Calculated density and volume per atom of crystals that contain mercury

For 17 crystals that contain mercury, the density and volume per atom were calculated with PBE+D3(BJ) using GPAW, and the results are collected in the following table. The column for the mean atomic mass requires no calculation, as its values are determined by the chemical formula alone.

```
crystal	structure	density (g/cm³)	volume per atom (Å³)	mean atomic mass (u)
MgHgCl4	P-4m2	3.8	26.6	61.12
CuHgCl4	P-4m2	4.4	25.5	67.66
In2Ag2HgS5	P3m1	5.2	25.8	80.63
ZnHgS2	R3m	6.1	22.5	82.52
HgSCl	P2_1/m	6.0	24.7	89.37
CdHgS2	Pmn2_1	6.1	25.5	94.28
MgHg2SeS2	I-4m2	6.1	25.7	94.76
HgO	P3_121	10.7	16.8	108.29
HgS	zinc blende	7.4	26.1	116.33
ZnHgAsI	P3m1	6.6	29.3	116.95
HgCdSe2	R3m	6.7	29.0	117.74
Hg2SeS	R3m	7.7	27.8	128.05
ZnHgI4	P-4m2	5.6	37.9	128.93
HgIBr	P-4m2	6.1	36.8	135.80
HgSe	wurtzite	7.8	29.6	139.78
Hg2TeSe	R3m	7.8	32.3	151.94
HgTe	P3_221	9.0	30.2	164.09
```

Sorting the crystals by mean atomic mass reveals a general tendency for the volume per atom to be larger where the mean atomic mass is higher. The trend does not hold for every pair. For HgO the mean atomic mass is 108.29 u, higher than the 61.12 u of MgHgCl4, but the volume per atom of HgO is 16.8 Å³, which is smaller than the 26.6 Å³ found for MgHgCl4.

Taking the 3 crystals that contain iodine as one group, their mean volume per atom comes to 34.7 Å³, against 26.3 Å³ for all other crystals in the table. At 37.9 Å³, the volume per atom of ZnHgI4 is largest among these crystals, and at 16.8 Å³, that of HgO is smallest.